**Elastic constant C11, linear thermal expansion coefficient at 300 K, band gap and transverse speed of sound across crystals of space group I4_1/amd**

Below, 12 crystals of space group I4_1/amd are compared by their elastic constant C11, linear thermal expansion coefficient at 300 K, band gap and transverse speed of sound. Every entry is a calculated result, obtained with PBEsol in VASP 6.6.1.

| crystal | C11 (GPa) | linear thermal expansion at 300 K (×10⁻⁶/K) | band gap (eV) | transverse speed of sound (km/s) |
|---|---|---|---|---|
| AuF | 30 | 7.3 | 0.390 | 0.9 |
| AlAg | 135 | 20.5 | 0.000 | 1.4 |
| SiSn2 | 122 | 16.5 | 0.000 | 2.4 |
| LuVO4 | 268 | 3.9 | 2.857 | 2.9 |
| CaCrO4 | 144 | 8.2 | 2.227 | 3.0 |
| LiInO2 | 215 | 15.3 | 1.921 | 3.1 |
| HfSiO4 | 441 | 2.8 | 5.324 | 4.0 |
| MgZnO2 | 276 | 12.2 | 1.854 | 4.2 |
| ZrCO4 | 391 | 4.5 | 4.192 | 4.8 |
| ScPO4 | 291 | 5.4 | 4.682 | 4.8 |
| LiTiO2 | 475 | 11.4 | 0.000 | 5.7 |
| CrB | 594 | 5.5 | 0.000 | 6.2 |

A higher transverse speed of sound usually goes together with a higher elastic constant C11 in this table. ScPO4 and HfSiO4 run against this tendency. ScPO4 has the higher transverse speed of sound (4.8 km/s against 4.0 km/s), yet its elastic constant C11 is lower (291 GPa against 441 GPa). The transverse speed of sound ranges from 0.9 km/s for AuF to 6.2 km/s for CrB.